# Crystals of space group P4/mmm: volume per atom, density and maximum atomic spin moment

Here we collect the volume per atom, density and maximum atomic spin moment of 10 crystals of space group P4/mmm. The values come from calculations with r2SCAN, run in the unnamed code. Unlike the other columns, the mean atomic mass is not computed. It is fixed by the formula.

| crystal | volume per atom (Å³) | density (g/cm³) | max. spin moment of an atom (μB) | mean atomic mass (u) |
|---|---|---|---|---|
| LaGdV2O6 | 11.6 | 7.069 | 7.0 | 49.40 |
| Eu2TeS | 30.7 | 6.279 | 6.9 | 115.90 |
| MnPt | 14.8 | 14.056 | 4.0 | 125.01 |
| Sr2NbFeO6 | 12.6 | 5.513 | 3.8 | 42.00 |
| MnCo2Ni2Pt2Ru | 12.8 | 12.703 | 3.7 | 97.68 |
| FeNi2Pt | 12.3 | 12.475 | 3.4 | 92.08 |
| CoAu | 14.6 | 14.544 | 2.1 | 127.95 |
| Ti2NbPbO6 | 11.7 | 6.968 | 1.7 | 49.18 |
| TaRuPb2O6 | 12.9 | 10.178 | 0.6 | 79.24 |
| La2AlRuO6 | 11.7 | 7.149 | 0.6 | 50.19 |

In most cases, a larger volume per atom comes with a higher mean atomic mass. Sr2NbFeO6 and La2AlRuO6 break the pattern. The volume per atom is 12.6 Å³ for Sr2NbFeO6 and 11.7 Å³ for La2AlRuO6. The mean atomic mass is 42.00 u for Sr2NbFeO6 and 50.19 u for La2AlRuO6, so that of Sr2NbFeO6 is lower.

Of all crystals here, Eu2TeS has the largest volume per atom, with 30.7 Å³. At the other end is LaGdV2O6, with 11.6 Å³. The 5 crystals that contain oxygen have a mean volume per atom of 12.1 Å³. The others have a mean of 17.0 Å³. The volume per atom of Sr2NbFeO6 (12.6 Å³) is close to that of MnCo2Ni2Pt2Ru (12.8 Å³). The mean atomic mass is not. It is 42.00 u for Sr2NbFeO6 and 97.68 u for MnCo2Ni2Pt2Ru.